Calculated values of densities of states near the Fermi level for crystals that contain carbon

The following table collects the calculated densities of states near the Fermi level of 19 crystals that contain carbon. The calculations were carried out in SIESTA 5.4.2 at the LDA level. Before these calculations, the structures were relaxed with r2SCAN. The column of mean atomic masses does not derive from the calculations. It follows from the composition given by the formula.

| crystal | mean atomic mass (u) | DOS within 0.2 eV of the Fermi level (states/eV per atom) |
|---|---|---|
| TiTa3C2 (P3m1) | 102.46 | 0.605 |
| Ta4NbC4 (I4/m) | 96.08 | 0.356 |
| Zr4CN3 (I4/mmm) | 52.37 | 0.288 |
| Hf4TiC5 (Immm) | 82.19 | 0.145 |
| TiTaAl2C4 (C2/m) | 41.35 | 0.334 |
| CrRuCN (P6_3mc) | 44.77 | 0.709 |
| TaWMoC2 (R3m) | 96.95 | 0.526 |
| NbVC2 (R-3m) | 41.97 | 0.508 |
| TiVCN (P4mm) | 31.21 | 0.555 |
| Zr5CN4 (C2/m) | 52.42 | 0.300 |
| TaW2CN2 (P3m1) | 98.11 | 0.329 |
| TiTaNb2C4 (P4mm) | 57.83 | 0.342 |
| Si7C (Pm) | 26.08 | 0.080 |
| Nb2CS (P6_3/mmc) | 57.47 | 0.451 |
| Hf2CS (P6_3/mmc) | 100.26 | 0.166 |
| Hf3Ta3C2N (P3) | 124.04 | 0.640 |
| Zr3TaC4 (Pm-3m) | 62.83 | 0.218 |
| SiGe2C (P3m1) | 46.34 | 0.267 |
| Ti2CS (P6_3/mmc) | 34.95 | 0.262 |

The highest density of states near the Fermi level in the table belongs to CrRuCN, with 0.709 states/eV per atom, and the lowest to Si7C, with 0.080 states/eV per atom. Within this table, the density of states near the Fermi level and the mean atomic mass show no clear relation.

The calculations do not show which of these crystals can actually be prepared. Some have been described only theoretically.